Computed values of formation energy and volume per atom in crystals that contain cadmium

The workflow computed formation energy and volume per atom for 17 crystals that contain cadmium. It used PBE as the method and VASP as the program. The results are collected in the following table. The chemical formula alone gives the mean atomic mass. It is listed for reference, not as a calculated result.

| crystal | structure | formation energy (eV/atom) | volume per atom (Å³) | mean atomic mass (u) |
|---|---|---|---|---|
| Sr3CdF8 | Pm-3m | -3.48 | 16.0 | 43.9 |
| CdSiO3 | R32 | -1.78 | 10.6 | 37.7 |
| CaZnCd2O4 | P-42m | -1.55 | 15.9 | 49.3 |
| Zn2CdO3 | Imm2 | -1.28 | 13.8 | 48.5 |
| MgCd7O8 | P3m1 | -1.20 | 16.5 | 58.7 |
| Mg2Cd2HgS5 | P3m1 | -0.84 | 25.0 | 63.4 |
| Mg2CdSn2S5 | I4/mmm | -0.77 | 21.6 | 55.9 |
| ZnBeCdS3 | P3m1 | -0.73 | 20.0 | 47.2 |
| Mg2CdPI2Cl | P4/mmm | -0.71 | 27.0 | 68.7 |
| Mg3Zn4CdTe8 | Pm | -0.60 | 32.2 | 91.7 |
| Cd2Pb3SeS4 | R3m | -0.51 | 25.0 | 105.4 |
| CdSnPbS3 | Pm | -0.46 | 25.4 | 89.1 |
| ZnCd2Te2S | P3m1 | -0.42 | 30.7 | 96.2 |
| CdTe | rock salt | -0.28 | 28.8 | 120.0 |
| CdW6PbSe6 | P-6 | -0.16 | 22.8 | 135.5 |
| BaAlCdSi2 | P3m1 | -0.12 | 26.1 | 66.6 |
| Cd2Co21B6 | Fm-3m | -0.09 | 10.2 | 52.7 |

The volume per atom is largest for Mg3Zn4CdTe8 (32.2 Å³) and smallest for Cd2Co21B6 (10.2 Å³). The mean atomic mass and the volume per atom mostly rise together. Where the mean atomic mass is higher, the volume per atom is usually larger too. The tendency does not hold for every pair. For CdW6PbSe6, the mean atomic mass is higher than for Mg2CdPI2Cl (135.5 u and 68.7 u), but the volume per atom is smaller (22.8 Å³ and 27.0 Å³). Of the crystals in the table, 3 contain tellurium. Their mean volume per atom is 30.6 Å³. For the rest the mean is 19.7 Å³.